Below you will find 14 crystals that contain sulfur. Their densities were calculated with PBE, and VASP was the program used. The mean atomic mass in the table is not a calculated result. It follows directly from the chemical formula.

| crystal | structure | mean atomic mass (u) | density (g/cm³) |
|---|---|---|---|
| TeS2F2 | P6/mmm | 45.94 | 3.6 |
| KTaS3 | P4/mbm | 63.25 | 4.6 |
| Hf2WS2 | P-4m2 | 120.99 | 10.2 |
| Cu2PbS4 | P-42m | 66.08 | 4.9 |
| Sn5P2S2 | P6/mmm | 79.96 | 5.6 |
| BeS | rock salt | 20.54 | 2.8 |
| ZrHfS3 | R3m | 73.18 | 4.5 |
| SrLi2GaS4 | I-42m | 37.43 | 2.9 |
| MgNi2S3 | I4/mmm | 39.65 | 4.5 |
| In2S | P1 | 87.23 | 5.1 |
| Mg2ZnTeS2 | P4/mmm | 50.95 | 3.7 |
| Nb2Te2S | Cmmm | 94.61 | 5.2 |
| PdS2 | fluorite | 56.85 | 5.3 |
| Na4AgS3 | R-3m | 37.00 | 2.9 |

Looking down the column, Hf2WS2 has the highest density in the table (10.2 g/cm³), while BeS has the lowest (2.8 g/cm³). One trend stands out: when the mean atomic mass is higher, the density is in most cases higher too. Not every pair follows it. Compare ZrHfS3 and PdS2: the mean atomic mass of ZrHfS3 is 73.18 u, that of PdS2 is 56.85 u, but for the density we find 4.5 g/cm³ for ZrHfS3 and 5.3 g/cm³ for PdS2, so the density of ZrHfS3 is lower. Since density is mean atomic mass divided by volume per atom, heavier atoms can be outweighed by a larger volume. That is what happens for ZrHfS3: its volume per atom is 27.05 Å³, against 17.74 Å³ for PdS2, so it ends up less dense despite its heavier atoms.